I calculated the density and effective hole mass of 7 crystals of space group P222_1 with PBEsol. The program used was VASP. The results are collected in the table.

<table>
<tr><th>crystal</th><th>density (g/cm³)</th><th>hole mass (mₑ)</th></tr>
<tr><td>SiGeO4</td><td>2.9</td><td>5.302</td></tr>
<tr><td>HfSi2GeO8</td><td>5.8</td><td>1.980</td></tr>
<tr><td>ScInAg2S4</td><td>4.4</td><td>1.793</td></tr>
<tr><td>AlInAu2S4</td><td>6.3</td><td>1.037</td></tr>
<tr><td>AlC2N</td><td>3.3</td><td>0.465</td></tr>
<tr><td>GaC2N</td><td>5.5</td><td>0.390</td></tr>
<tr><td>MgZnCd2Te4</td><td>5.3</td><td>0.222</td></tr>
</table>

SiGeO4 has an effective hole mass of 5.302 mₑ. This is the largest effective hole mass in the table. MgZnCd2Te4 has the smallest effective hole mass, at 0.222 mₑ. I could not find a clear trend between the density and the effective hole mass in this table.